## Worked example: the mean nearest-neighbour distance and density of crystals of two elements

We begin with a table of 19 crystals of two elements. It shows the mean nearest-neighbour distance and density of each crystal, calculated in LAMMPS with EAM.

```
crystal	mean nearest-neighbour distance (Å)	density (g/cm³)
NiAu (R-3m)	2.6784	14.9
NiPd (Fd-3m)	2.6531	10.4
Ag3Pd (I4/mmm)	2.8462	10.9
FePd (R-3m)	2.6484	10.1
Al5Ag3 (P4/mmm)	2.8598	5.7
W4Mo (Fmmm)	2.7387	17.4
CuPt7 (Fm-3m)	2.7358	20.5
Co9Ag (Amm2)	2.4921	9.0
CoW5 (Cmmm)	2.6803	17.5
TaMo3 (Immm)	2.7450	12.1
NiPt (Pmmn)	2.5101	16.6
AgPt (I4_1/amd)	2.7692	16.5
ReW3 (R-3m)	2.6797	20.3
Zr9Pd11 (I4/m)	2.8548	8.7
Cu2Ag (P-3m1)	2.5762	9.4
Al7Pt (Fm-3m)	2.8112	5.1
FeCo3 (Cmmm)	2.5096	8.6
Ta7Ag (Im-3m)	2.8656	15.7
FeCo (P2_1/m)	2.4410	8.4
```

The mean nearest-neighbour distance ranges from 2.4410 Å for FeCo to 2.8656 Å for Ta7Ag. If we compare mean nearest-neighbour distance and density, no consistent pattern emerges in this set. Compare CuPt7 with TaMo3. With a mean nearest-neighbour distance of 2.7358 Å and 2.7450 Å respectively, they are very close in this respect, whereas the density is 20.5 g/cm³ for CuPt7 and 12.1 g/cm³ for TaMo3.